# Comparing c-axis Drude plasma energy, elastic constant C12, elastic constant C11 and Poisson's ratio in crystals that contain hafnium

Let me start with what is in the table: 6 crystals that contain hafnium and their c-axis Drude plasma energy, elastic constant C12, elastic constant C11 and Poisson's ratio, each value from a GPAW 26.7.0 calculation with PBE.

| crystal | structure | c-axis Drude plasma energy (eV) | C12 (GPa) | C11 (GPa) | Poisson's ratio |
|---|---|---|---|---|---|
| HfNbC2 | P4/mmm | 6.46 | 171.8 | 524.91 | 0.2010 |
| HfAl3 | I4/mmm | 4.59 | 87.4 | 188.36 | 0.1907 |
| HfB2 | P6/mmm | 4.58 | 68.9 | 595.87 | 0.1379 |
| HfTiC2 | P4/mmm | 3.54 | 143.3 | 470.22 | 0.2048 |
| ZrHfC2 | P4/mmm | 3.26 | 135.7 | 456.13 | 0.2018 |
| HfMoC | P3m1 | 2.01 | 137.7 | 376.86 | 0.3707 |

Of all the crystals here, HfNbC2 gives the highest c-axis Drude plasma energy, 6.46 eV, and HfMoC the lowest c-axis Drude plasma energy, 2.01 eV. On the whole, Poisson's ratio and c-axis Drude plasma energy pull in opposite directions, in the sense that crystals whose Poisson's ratio is higher mostly have a lower c-axis Drude plasma energy. One exception is HfNbC2 against HfB2: HfNbC2 has the higher Poisson's ratio (0.2010 against 0.1379), yet its c-axis Drude plasma energy is higher, 6.46 eV against 4.58 eV. Look at HfNbC2 and ZrHfC2. Their Poisson's ratio is nearly the same (0.2010, 0.2018), but the c-axis Drude plasma energy is not: 6.46 eV for HfNbC2, 3.26 eV for ZrHfC2.